The table below lists band gap, ionisation energy and electron affinity for 9 films with (11-20) faces. All values were calculated with HSE03 in VASP. Structures were not relaxed in these runs. They had been relaxed earlier with PBE.

| crystal | crystal structure | film | band gap (eV) | ionisation energy (eV) | electron affinity (eV) |
|---|---|---|---|---|---|
| AlN(11-20) | wurtzite | 6.3 Å | 3.74 | 6.5 | 2.77 |
| Pb2SeS(11-20) | R-3m | 4.3 Å | 2.13 | 5.2 | 3.07 |
| SnPbSe2(11-20) | R-3m | 4.3 Å | 1.66 | 5.0 | 3.33 |
| SnPbSeS(11-20) | R3m | 8.5 Å | 1.37 | 4.8 | 3.42 |
| CdZnS2(11-20) | R3m | 8.0 Å | 2.80 | 6.6 | 3.79 |
| GaInAs2(11-20) | P3m1 | 8.4 Å | 1.59 | 5.4 | 3.81 |
| AlInSbAs(11-20) | R3m | 8.8 Å | 1.40 | 5.2 | 3.83 |
| AlGa2SbP2(11-20) | P3m1 | 8.1 Å | 1.41 | 5.3 | 3.91 |
| In2PN(11-20) | P3m1 | 5.8 Å | 1.09 | 5.6 | 4.48 |

The trend is negative. Crystals whose electron affinity is larger usually show a smaller band gap. CdZnS2(11-20) and SnPbSe2(11-20) go against this. CdZnS2(11-20) has the larger electron affinity (3.79 eV against 3.33 eV), yet its band gap is larger: 2.80 eV against 1.66 eV. Grouped by whether they contain indium: mean band gap is 1.36 eV for the 3 that do and 2.19 eV for those that do not.